**Density of states near the Fermi level and Fermi velocity of crystals of two elements**

This report covers 9 crystals of two elements. Their density of states near the Fermi level and Fermi velocity were obtained from r2SCAN+SOC calculations carried out with the unnamed code.

```
crystal  structure  DOS within 0.2 eV of the Fermi level (states/eV per atom)  mean Fermi velocity (×10⁵ m/s)
VW3          Fm-3m                                                      0.383                            7.03
PtBi     NiAs type                                                      0.477                            8.04
PdTe     NiAs type                                                      0.492                            5.52
PtAs     NiAs type                                                      0.513                            5.95
NiTe2    CdI2 type                                                      0.532                            5.24
AsTe2    CdI2 type                                                      0.623                            9.39
ThBi     CsCl type                                                      1.108                            3.35
Hf2Mo       I4/mmm                                                      1.294                            3.44
Ti2Mo       I4/mmm                                                      1.535                            2.73
```

AsTe2 has the highest Fermi velocity in the table, at 9.39 ×10⁵ m/s, and Ti2Mo has the lowest Fermi velocity, at 2.73 ×10⁵ m/s. If you compare two crystals from the table, the one with the higher Fermi velocity usually has the lower density of states near the Fermi level. Compare AsTe2 with PdTe. Although AsTe2 has a higher Fermi velocity (9.39 ×10⁵ m/s versus 5.52 ×10⁵ m/s), its density of states near the Fermi level is higher (0.623 states/eV per atom versus 0.492 states/eV per atom).